This report covers 7 crystals of space group R3m. Their effective electron mass, formation energy, effective hole mass and band gap were obtained from LDA calculations carried out with GPAW 26.7.0.

```
crystal     electron mass (mₑ)  formation energy (eV/atom)  hole mass (mₑ)  band gap (eV)
Al2AsP                     0.3                       -0.53           0.280            1.2
MgZnSe2                    0.1                       -0.93           0.293            1.6
GaBSbAs                    0.3                        0.07           0.154            0.6
GePbTeSe                   0.1                       -0.28           0.098            0.3
ZrSnPb2O6                  0.3                       -2.28           0.793            2.9
ScGaAsP                    0.5                       -0.56           0.283            0.7
Hf2AgIrSn2                 0.4                       -0.54           0.417            0.8
```

The highest formation energy belongs to GaBSbAs (0.07 eV/atom), the lowest formation energy to ZrSnPb2O6 (-2.28 eV/atom). A smaller effective hole mass is usually found in the crystals with a higher formation energy, although not in every case. Compare GaBSbAs with GePbTeSe. Although GaBSbAs has a higher formation energy (0.07 eV/atom versus -0.28 eV/atom), its effective hole mass is larger (0.154 mₑ versus 0.098 mₑ). The 3 crystals that contain arsenic have a mean formation energy of -0.34 eV/atom, the others one of -1.01 eV/atom.